# Degree of spin polarisation near the Fermi level, density of states near the Fermi level and maximum atomic spin moment in a set of crystals of space group P-3m1

The table lists 6 crystals of space group P-3m1. For each, it gives the degree of spin polarisation near the Fermi level, density of states near the Fermi level and maximum atomic spin moment. All values were calculated with revPBE in FLEUR MaX-R8.1. Before these calculations, the structures were relaxed. The method for that step was PBEsol.

| crystal | degree of spin polarisation (%) | DOS within 0.2 eV of the Fermi level (states/eV per atom) | max. spin moment of an atom (μB) |
|---|---|---|---|
| Co2NiRu3 | 6 | 1.288 | 1.0 |
| LiTiTe2 | 20 | 0.473 | 0.6 |
| Fe5Pt | 43 | 1.033 | 2.8 |
| Co2NiCu3 | 71 | 0.987 | 1.6 |
| Fe3Co2Ni | 75 | 1.207 | 2.7 |
| Ni5Pt | 77 | 1.570 | 0.7 |

The degree of spin polarisation near the Fermi level and the maximum atomic spin moment show no clear relation in this table. The top value of the maximum atomic spin moment belongs to Fe5Pt: 2.8 μB. The bottom value belongs to LiTiTe2: 0.6 μB.